A look at density of states near the Fermi level and work function across films that contain platinum

Below you'll find the density of states near the Fermi level and work function of 13 films that contain platinum. Everything was calculated in VASP at the LDA level. The atomic positions and cells were relaxed with PBE first.

```
crystal           crystal structure                    film  DOS within 0.2 eV of the Fermi level (states/eV per atom)  work function (eV)
GaPt(001)                     P2_13                   9.9 Å                                                      0.362               4.932
AlPt(001)                     P2_13                   9.8 Å                                                      0.337               4.785
HfPtSi2(010)                 Pmc2_1                  20.4 Å                                                      0.565               3.680
PdPtSi2(010)                 Pmc2_1                  18.2 Å                                                      0.417               5.081
Pt3Ir(110)                   P4/mmm                   7.9 Å                                                      1.629               5.954
Ca2ZnPt(010)                   Amm2                   8.5 Å                                                      0.540               3.213
ZnAgPt2(110)                 P4/mmm                   8.1 Å                                                      0.478               5.242
Pt2W5Si5Ge3(100)                  –  8 Å, Pt at the surface                                                      0.749               5.139
PtSi(010)                      Pnma                   9.1 Å                                                      0.371               5.224
NiPtSiGe(110)                  P4mm                   7.1 Å                                                      0.359               5.046
PtSb2(001)                     Pa-3                   9.8 Å                                                      0.382               4.900
Ti2ZnPt(110)                   P4mm                   4.6 Å                                                      1.065               4.561
CoPtSi4(11-20)                 R-3m                   7.8 Å                                                      0.423               5.252
```

Sorting by density of states near the Fermi level doesn't put work function in any recognisable order here. Of all the crystals listed, Pt3Ir(110) comes out with the largest work function, 5.954 eV, while Ca2ZnPt(010) has the smallest, 3.213 eV. Of the crystals listed, 3 contain zinc. Their work function averages 4.339 eV, against 4.999 eV for the remaining ones.